### Band gaps of crystals of space group P3m1 that contain selenium

The table below lists the band gaps of 8 crystals of space group P3m1 that contain selenium, as calculated with PBE in ABINIT 10.8.3. The crystal structures had been relaxed with LDA before these calculations were performed. The mean atomic mass is included for reference. It is derived from the composition, not calculated.

| crystal | band gap (eV) | mean atomic mass (u) |
|---|---|---|
| HgPbTeSe | 0.158 | 153.6 |
| Hg2TeSe | 0.000 | 151.9 |
| Hg6TeSe3S2 | 0.000 | 136.0 |
| SnPbTeSe | 0.292 | 133.1 |
| Cd2TeSe | 0.352 | 107.8 |
| Zn2TeSe | 0.678 | 84.3 |
| Zn6TeSe3S2 | 0.510 | 68.4 |
| Mg6TeSe3S2 | 1.643 | 47.9 |

The band gap decreases monotonically through the series Zn2TeSe 0.678 eV, Cd2TeSe 0.352 eV, Hg2TeSe 0.000 eV, in which one element descends its group. Taken as a whole, the data suggest that a larger band gap is usually accompanied by a lower mean atomic mass. HgPbTeSe and Hg6TeSe3S2 illustrate that the relation is not strict: HgPbTeSe has the larger band gap of the two (0.158 eV against 0.000 eV), yet the higher mean atomic mass (153.6 u against 136.0 u). Of the crystals listed, 3 contain mercury. Their band gap averages 0.053 eV, while the remaining crystals average 0.695 eV. Calculations with PBE typically yield band gaps below the measured ones. Whether each of these crystals can actually be synthesized is not shown by such calculations. Some are known only as hypothetical structures.